### Results for crystals that contain titanium: band gaps

We calculate the band gaps of 8 crystals that contain titanium with AM05, using ABINIT, and collect the values in the table below. We use crystal structures that were relaxed beforehand with PBE. The mean atomic mass in the table is not a result of the calculations but follows from the formula.

\begin{tabular}{lrrr}
\hline
crystal & structure & mean atomic mass (u) & band gap (eV) \\
\hline
TiSiO4 & F-43m & 23.32 & 4.03 \\
TiO2 & P6\_222 & 26.62 & 3.34 \\
Ti2N2O & Cmc2\_1 & 27.95 & 2.08 \\
Ti4SN4O & Cm & 29.56 & 1.76 \\
Ti3VB4 & Pm & 29.72 & 0.00 \\
HfTi2Si3C6 & P31m & 35.88 & 1.06 \\
CaTi2PbO6 & P4/mmm & 43.90 & 1.88 \\
HfTiPb2O6 & P4/mmm & 73.68 & 1.70 \\
\hline
\end{tabular}

The band gap is largest for TiSiO4, at 4.03 eV, and smallest for Ti3VB4, at 0.00 eV. The table shows a general tendency for the band gap to decrease as the mean atomic mass increases, although not in every case.

Compared with Ti3VB4, CaTi2PbO6 has a higher mean atomic mass, 43.90 u against 29.72 u, but a band gap that is larger, 1.88 eV against 0.00 eV. The mean atomic mass hardly separates Ti4SN4O (29.56 u) from Ti3VB4 (29.72 u), yet their band gap does: 1.76 eV against 0.00 eV.